## Crystals of space group P-1, with band gaps

This table holds calculated band gaps for 7 crystals of space group P-1. The method is TASK, and the program is VASP. Structure relaxation was done separately, with r2SCAN+D3(BJ). The column with the mean atomic mass needs no calculation. The formula fixes it.

<table>
<tr><th>crystal</th><th>band gap (eV)</th><th>mean atomic mass (u)</th></tr>
<tr><td>H4C8N</td><td>1.748</td><td>8.78</td></tr>
<tr><td>H5C9SClO</td><td>1.598</td><td>11.57</td></tr>
<tr><td>H5C9Cl</td><td>1.458</td><td>9.91</td></tr>
<tr><td>H2C9S2N2Cl2</td><td>1.423</td><td>16.07</td></tr>
<tr><td>C8NCl4</td><td>1.380</td><td>19.38</td></tr>
<tr><td>TeH5C9ClO</td><td>1.124</td><td>17.19</td></tr>
<tr><td>Te2H3C4NO</td><td>0.000</td><td>30.57</td></tr>
</table>

Crystals with a higher mean atomic mass mostly have a smaller band gap. H5C9Cl and H5C9SClO are one counterexample. The mean atomic mass of H5C9SClO (11.57 u) is higher than that of H5C9Cl (9.91 u), but the band gap of H5C9SClO (1.598 eV) is larger than that of H5C9Cl (1.458 eV).